## Formation energy, minimum direct gap and volume per atom across a set of crystals of three elements

Below are the formation energy, minimum direct gap and volume per atom of 9 crystals of three elements. All values come from calculations with rev-vdW-DF2 in VASP.

```
crystal,structure,formation energy (eV/atom),minimum direct gap (eV),volume per atom (Å³)
NiPSe3,R-3,-0.121,0.256,20.910
WBr2O2,Pmma,-1.626,0.737,25.004
SnICl,Pnma,-1.016,2.403,31.094
Mg4Te3Se,P4mm,-0.880,1.769,28.907
Zr3Se2S4,P3m1,-1.596,0.970,23.298
Sc3B5N8,Pmm2,-0.852,0.500,9.918
ZnPbSe2,P-6m2,-0.370,0.224,31.119
CrWO6,P2_1/m,-1.920,1.455,12.204
SnPbSe2,Pmn2_1,-0.497,0.676,28.302
```

The minimum direct gap ranges from 0.224 eV for ZnPbSe2 to 2.403 eV for SnICl. The formation energy and the minimum direct gap tend to move in opposite directions: crystals with a higher formation energy mostly show a smaller minimum direct gap. An exception is Mg4Te3Se against WBr2O2: Mg4Te3Se has the higher formation energy of the two (-0.880 eV/atom against -1.626 eV/atom), yet its minimum direct gap of 1.769 eV is larger than that of WBr2O2 (0.737 eV).